### Static permittivity, effective electron mass, volume per atom and elastic constant C44 of crystals of three elements

The table below lists the static permittivity, effective electron mass, volume per atom and elastic constant C44 of 6 crystals of three elements, all calculated with PBEsol in VASP.

| crystal | structure | static relative permittivity | electron mass (mₑ) | volume per atom (Å³) | C44 (GPa) |
|---|---|---|---|---|---|
| BaSr2O3 | P-3m1 | 29 | 0.5 | 18.1 | 54 |
| HfZnO3 | R3c | 28 | 0.4 | 11.4 | 80 |
| TiZnN2 | I-42d | 15 | 0.7 | 11.8 | 80 |
| Si5SnN8 | I-4 | 11 | 0.4 | 10.4 | 158 |
| K4Br3Cl | Im-3m | 11 | 0.3 | 29.5 | 6 |
| Na3LiBr4 | P-43m | 4 | 0.4 | 32.0 | 4 |

The elastic constant C44 spans from 4 GPa for Na3LiBr4 up to 158 GPa for Si5SnN8. The elastic constant C44 and the volume per atom broadly run against each other here: where the first is higher, the second is usually smaller.